With HSE06 in VASP 6.6.1, the net spin moment per atom and band gap were calculated for 10 crystals that contain copper. The results are listed in the table. For the structures, an earlier relaxation with r2SCAN was used. The mean atomic mass was not calculated here. It is given by the chemical formula alone.

| crystal | structure | net moment per atom (μB) | band gap (eV) | mean atomic mass (u) |
|---|---|---|---|---|
| FeCu2GeSe4 | I-42m | 0.0 | 1.08 | 71 |
| FeCu2SnSe4 | I-42m | 0.0 | 1.01 | 77 |
| Cu3Sn4O12 | Im-3 | 0.1 | 0.00 | 45 |
| Ta2CuO6 | Cmmm | 0.1 | 2.91 | 58 |
| Ta2CuO6 | P-42_1m | 0.1 | 3.19 | 58 |
| Co3CuPd4O8 | R-3m | 0.1 | 0.00 | 50 |
| CuRh2O4 | spinel | 0.1 | 0.00 | 48 |
| Cu2As2O7 | C2/m | 0.2 | 3.20 | 35 |
| CoCuPd2O4 | P2/m | 0.3 | 0.00 | 50 |
| Cu2SiO4 | I-42m | 0.3 | 2.77 | 31 |

For these crystals, the band gap cannot be told from the net spin moment per atom. No clear relation is found.